Each row of the table below is one of 10 films that contain indium. The columns give the mean nearest-neighbour distance, electron affinity, band gap and ionisation energy, which we calculated with PBEsol in the unnamed code.

```
crystal            crystal structure    film  mean nearest-neighbour distance (Å)  electron affinity (eV)  band gap (eV)  ionisation energy (eV)
TaInO4(010)                     P2/c  11.6 Å                                 1.95                   3.914            3.1                    7.04
GaIn3N4(11-20)                   R3m   3.4 Å                                 1.97                   4.262            1.3                    5.56
Al2GaInSbAs3(010)                 Cm   4.2 Å                                 2.46                   3.728            1.6                    5.29
AlGa4InAs2P4(010)                 Cm  11.9 Å                                 2.38                   4.447            0.8                    5.22
InN(10-10)                  wurtzite  15.3 Å                                 2.12                   5.039            0.2                    5.19
Ga4InAs5(11-20)                  R3m   6.1 Å                                 2.46                   4.782            0.2                    5.00
In6SbAs2P3(10-10)               P31m  12.8 Å                                 2.57                   4.111            0.8                    4.96
In2SbAs(11-20)                   R3m   4.5 Å                                 2.66                   3.706            1.2                    4.95
InAs(110)                zinc blende   8.6 Å                                 2.62                   4.076            0.8                    4.92
GaInAs2(11-20)                   R3m  12.5 Å                                 2.49                   4.163            0.7                    4.89
```

Of all the crystals, InN(10-10) had the largest electron affinity (5.039 eV), while In2SbAs(11-20) had the smallest (3.706 eV). As a rule, a larger band gap went along with a smaller electron affinity in this table. The rule was a tendency, and it had exceptions. The trend did not hold for every pair. GaIn3N4(11-20) had the larger band gap (1.3 eV against 0.8 eV), yet its electron affinity (4.262 eV) was larger than that of InAs(110) (4.076 eV).